## Table of formation energy and lattice parameter a, crystals of space group Pm

The table lists 6 crystals of space group Pm with their formation energy and lattice parameter a, calculated with SG4 in VASP 6.6.1.

```
crystal       formation energy (eV/atom)   a (Å)
ZrHf3Si3Ge                        -0.945  5.2563
Bi3As5Te6                         -0.033  7.1423
Bi5As3Te6                         -0.050  7.3920
Al2In3AsP2N2                      -0.139  6.5366
ZrTa3Si3Ge                        -0.576  5.0517
ZrTi3Si3Ge                        -0.888  5.0911
```

Lattice parameter a: maximum for Bi5As3Te6 (7.3920 Å), minimum for ZrTa3Si3Ge (5.0517 Å). Where the formation energy is higher, the lattice parameter a is mostly larger too. Against the tendency, the lattice parameter a of ZrTa3Si3Ge is smaller than that of ZrHf3Si3Ge (5.0517 Å against 5.2563 Å), although ZrTa3Si3Ge has the higher formation energy (-0.576 eV/atom against -0.945 eV/atom). Averaged over the 3 crystals that contain germanium, the lattice parameter a is 5.1330 Å. Over the remaining crystals it is 7.0236 Å.